### Table of minimum direct gaps for crystals of space group I-42m

For 12 crystals of space group I-42m, the table gives the minimum direct gaps as calculated with r2SCAN in VASP. The geometries come from an earlier relaxation with PBEsol. Unlike the other columns, the mean atomic mass is taken from the formula, not from the calculations.

| crystal | mean atomic mass (u) | minimum direct gap (eV) |
|---|---|---|
| CdCu2SiTe4 | 97.25 | 0.8 |
| Cu2HgGeS4 | 66.07 | 0.3 |
| CsLaSn2O6 | 60.52 | 1.7 |
| RbLaSn2O6 | 55.78 | 2.2 |
| ScZr2AuO6 | 52.04 | 1.2 |
| KLaSn2O6 | 51.14 | 2.4 |
| NaLaSn2O6 | 49.53 | 2.7 |
| Zr3HfO8 | 48.35 | 4.7 |
| LiLaSn2O6 | 47.93 | 2.9 |
| ScZr2AgO6 | 43.13 | 2.7 |
| NaScZr2O6 | 34.64 | 3.7 |
| CaLi2GeO4 | 23.82 | 5.1 |

Of the crystals in the table, CaLi2GeO4 has the largest minimum direct gap, 5.1 eV, and Cu2HgGeS4 the smallest minimum direct gap, 0.3 eV. A higher mean atomic mass is, for the most part, accompanied by a smaller minimum direct gap.

Compare Zr3HfO8 and ScZr2AgO6: the first has the higher mean atomic mass, 48.35 u against 43.13 u, but its minimum direct gap is larger, 4.7 eV against 2.7 eV. Along LiLaSn2O6 2.9 eV, NaLaSn2O6 2.7 eV, KLaSn2O6 2.4 eV, RbLaSn2O6 2.2 eV, CsLaSn2O6 1.7 eV, where a single element moves down its group, the minimum direct gap drops at every step.